# Formation energy and bulk modulus for a set of crystals of space group P6/mmm

This table holds the formation energy and bulk modulus that I calculated for 17 crystals of space group P6/mmm. The calculations were done with SevenNet-l3i5 in SevenNet.

```
crystal   formation energy (eV/atom)  bulk modulus (GPa)
TiCo6Si6                      -0.594              212.25
Ni3Sn2Sb                      -0.187              107.75
Ni3AuSn2                      -0.130              119.72
IrPb                           0.246              117.69
Ni3CuSn2                      -0.068              119.63
FePdSn2                       -0.224               99.35
ZrRu3B2                       -0.490              255.48
LaCo3Si2                      -0.660              150.90
YCo3NiB                       -0.361              170.10
ZrRh3B2                       -0.603              230.97
MgCo6Si6                      -0.483              191.69
ZrIr3B2                       -0.555              275.58
TiB2                          -1.078              251.60
LaRu3Pb2                       0.192              126.93
InNi3Sn2                      -0.239              110.14
MgGa6Co6                      -0.268              145.37
TiAl6Co6                      -0.460              164.61
```

In most cases a higher formation energy goes along with a lower bulk modulus. An exception is ZrRu3B2: its formation energy (-0.490 eV/atom) is higher than that of LaCo3Si2 (-0.660 eV/atom), yet its bulk modulus (255.48 GPa) is higher than that of LaCo3Si2 (150.90 GPa). The largest value of bulk modulus in this set, 275.58 GPa, is that of ZrIr3B2. The smallest, 99.35 GPa, is that of FePdSn2.